A look at the mean nearest-neighbour distance, Debye temperature and bulk modulus of crystals of four elements

For this comparison I took 20 crystals of four elements and calculated their mean nearest-neighbour distance, Debye temperature and bulk modulus with SevenNet-0, using SevenNet. I include the mean atomic mass for reference. It depends only on the formula.

| crystal | mean nearest-neighbour distance (Å) | elastic Debye temperature (K) | mean atomic mass (u) | bulk modulus (GPa) |
|---|---|---|---|---|
| V2MnGa2Ni3 (Pn-3m) | 2.5026 | 150.82 | 59.0 | 164.6 |
| CsRbGeF6 (F-43m) | 2.1418 | 153.43 | 45.0 | 15.0 |
| Sr2NbBiO6 (Amm2) | 2.0514 | 189.99 | 57.3 | 38.8 |
| Cs2SnPbF6 (P4/mmm) | 2.6076 | 207.69 | 70.6 | 41.5 |
| Cs4Sn3PbF12 (Im-3m) | 2.6012 | 214.31 | 66.1 | 42.5 |
| GaIn5As5P (Cm) | 2.5634 | 214.75 | 87.5 | 46.3 |
| NiPtSiGe (Pmn2_1) | 2.3944 | 224.69 | 88.6 | 140.5 |
| MgZnCd4O6 (Cm) | 2.0737 | 278.77 | 52.9 | 101.6 |
| TaVBi2O8 (I-4m2) | 1.9057 | 287.88 | 64.8 | 123.5 |
| TaVIr2O8 (Cmm2) | 1.9826 | 380.02 | 62.0 | 217.9 |
| Li2V3MnO8 (R3m) | 1.9773 | 386.26 | 25.0 | 105.5 |
| Sr2ScBiO6 (P4/mmm) | 2.2275 | 403.82 | 52.5 | 116.1 |
| TaVRu2O8 (Cmm2) | 1.9723 | 445.19 | 46.8 | 207.5 |
| LaYAl2O6 (P-3m1) | 1.9617 | 460.73 | 37.8 | 157.3 |
| Sc2FeRuO6 (R3) | 2.0404 | 466.97 | 34.3 | 146.7 |
| HfTiCrN3 (Imm2) | 2.0872 | 481.23 | 53.4 | 261.3 |
| Sr2ZrNbO6 (P4/mmm) | 2.2231 | 503.65 | 45.5 | 157.0 |
| HfTiPC (P4/mmm) | 2.4224 | 512.14 | 67.3 | 192.5 |
| HfSiSn2O8 (Immm) | 1.9248 | 525.05 | 47.7 | 193.8 |
| Y3Sc2GaN6 (Cm) | 2.2512 | 544.79 | 42.5 | 164.2 |

The highest Debye temperature in the table belongs to Y3Sc2GaN6, at 544.79 K, and the lowest to V2MnGa2Ni3, at 150.82 K. Crystals with a higher bulk modulus mostly turn out to have a higher Debye temperature as well.

The rule does not hold for V2MnGa2Ni3 compared with Li2V3MnO8. Its bulk modulus is higher (164.6 GPa versus 105.5 GPa), but its Debye temperature is lower (150.82 K versus 386.26 K). Splitting the table in two, I get a mean Debye temperature of 191.81 K for the 3 crystals that contain fluorine and of 379.81 K for the rest. For V2MnGa2Ni3 and Y3Sc2GaN6, the bulk moduli of 164.6 GPa and 164.2 GPa are practically the same, while the Debye temperatures of 150.82 K and 544.79 K differ clearly.